Work function and density of states near the Fermi level of films that contain zinc

I used VASP with optB86b-vdW to calculate the work function and density of states near the Fermi level of 6 films that contain zinc, and the table lists the results. I took the structures from an earlier relaxation with PBEsol.

<table>
<tr><th>crystal</th><th>crystal structure</th><th>film</th><th>work function (eV)</th><th>DOS within 0.2 eV of the Fermi level (states/eV per atom)</th></tr>
<tr><td>ZnAlPd(110)</td><td>–</td><td>8 Å, Zn at the surface</td><td>4.213</td><td>0.39</td></tr>
<tr><td>ZnAl2AgPd2(110)</td><td>–</td><td>8 Å, Ag at the surface</td><td>4.523</td><td>0.42</td></tr>
<tr><td>ZnAl2GaPd2(110)</td><td>–</td><td>8 Å, Ga at the surface</td><td>4.592</td><td>0.45</td></tr>
<tr><td>ZnAl4Pd(11-20)</td><td>R-3m</td><td>8.3 Å</td><td>4.558</td><td>0.45</td></tr>
<tr><td>ZnAl2HgPd2(110)</td><td>–</td><td>8 Å, Hg at the surface</td><td>4.310</td><td>0.46</td></tr>
<tr><td>TiZn3(111)</td><td>Cu3Au type</td><td>13.4 Å</td><td>4.093</td><td>0.78</td></tr>
</table>

Of the crystals in the table, TiZn3(111) has the highest density of states near the Fermi level (0.78 states/eV per atom) and ZnAlPd(110) the lowest (0.39 states/eV per atom). Across this set, the work function gives no reliable indication of the density of states near the Fermi level.